Data brief on crystals that contain indium: density, mean nearest-neighbour distance, density of states near the Fermi level and formation energy

Below are the density, mean nearest-neighbour distance, density of states near the Fermi level and formation energy of 16 crystals that contain indium, each calculated with PBEsol using Quantum ESPRESSO 7.5.

```
crystal,structure,density (g/cm³),mean nearest-neighbour distance (Å),DOS within 0.2 eV of the Fermi level (states/eV per atom),formation energy (eV/atom)
In4C3,R-3m,7.05,2.221,0.05,0.971
In2CN,R-3m,8.17,2.345,0.35,0.799
Ga4In,P4/nbm,6.50,2.692,0.38,0.059
InCuPtPb,F-43m,12.92,2.894,0.54,0.058
Ga3InN4,Pm-3m,7.65,2.177,0.07,-0.008
AlInAuAs3,Cm,6.27,2.494,0.45,-0.036
In2Ni3Au,I4mm,10.73,2.519,0.66,-0.049
InAg3,Fm-3m,10.33,2.839,0.26,-0.054
In4Au,C2/m,9.09,2.926,0.39,-0.060
In4Au,Ccce,9.04,2.830,0.37,-0.123
InAuTe2,R3m,7.16,2.750,0.22,-0.124
ScInBiN3,I4mm,8.30,2.254,0.10,-0.277
InAgPt2,P4/mmm,15.62,2.822,0.25,-0.318
Ti2InN3,P-3m1,6.74,2.154,0.30,-1.129
InRuF4,P-43m,4.13,2.079,0.98,-1.193
ScInO3,cubic perovskite,5.38,2.167,0.50,-1.848
```

The density is highest for InAgPt2 and lowest for InRuF4, at 15.62 g/cm³ and 4.13 g/cm³ respectively. On the whole, the density follows the mean nearest-neighbour distance: a larger mean nearest-neighbour distance mostly comes with a higher density. I note an exception in Ga4In and Ga3InN4. The mean nearest-neighbour distance is 2.692 Å for Ga4In and 2.177 Å for Ga3InN4, and the density is 6.50 g/cm³ and 7.65 g/cm³, so the density of Ga4In is lower. I find another exception in In4Au (C2/m) and InAgPt2: In4Au (C2/m) has the larger mean nearest-neighbour distance of the two (2.926 Å versus 2.822 Å) and still shows a lower density (9.09 g/cm³ versus 15.62 g/cm³). Caveat: calculations of this kind say nothing about whether all of these crystals can be made, and some have only been described on paper.